**Electron affinity, surface energy and minimum direct gap of films that contain copper**

The table below lists the electron affinity, surface energy and minimum direct gap of 10 films that contain copper, calculated with PBEsol in GPAW 26.7.0.

| crystal | crystal structure | film | electron affinity (eV) | surface energy (J/m²) | minimum direct gap (eV) |
|---|---|---|---|---|---|
| Al3Cu2AgO6(100) | C2/m | 12.9 Å | 5.1 | 2.8 | 0.511 |
| MgCu2O3(100) | Pmmn | 8.0 Å | 4.4 | 0.9 | 0.237 |
| CdCu2GeSe4(100) | I-42m | 8.6 Å | 4.8 | 0.7 | 0.763 |
| GaCuS2(110) | I-42d | 5.6 Å | 4.7 | 0.5 | 1.232 |
| Cu2GeS3(010) | Cc | 16.7 Å | 4.7 | 0.5 | 0.414 |
| CuSbS2(100) | Pnma | 12.0 Å | 4.9 | 0.5 | 0.409 |
| AlCuTe2(11-20) | R-3m | 7.9 Å | 3.6 | 0.4 | 1.752 |
| LiCuS(101) | P4_2/mmc | 9.5 Å | 2.6 | 0.3 | 0.839 |
| CuBiS2(010) | Pnma | 3.9 Å | 4.1 | 0.3 | 1.031 |
| CuBr(110) | zinc blende | 7.9 Å | 4.2 | 0.1 | 1.138 |

Al3Cu2AgO6(100) has the highest surface energy, 2.8 J/m², and CuBr(110) the lowest, 0.1 J/m². As a rule, the higher the surface energy, the larger the electron affinity, though not without exceptions. CuSbS2(100) and MgCu2O3(100) break the rule: MgCu2O3(100) has a higher surface energy (0.9 J/m² against 0.5 J/m²) and still a smaller electron affinity (4.4 eV against 4.9 eV).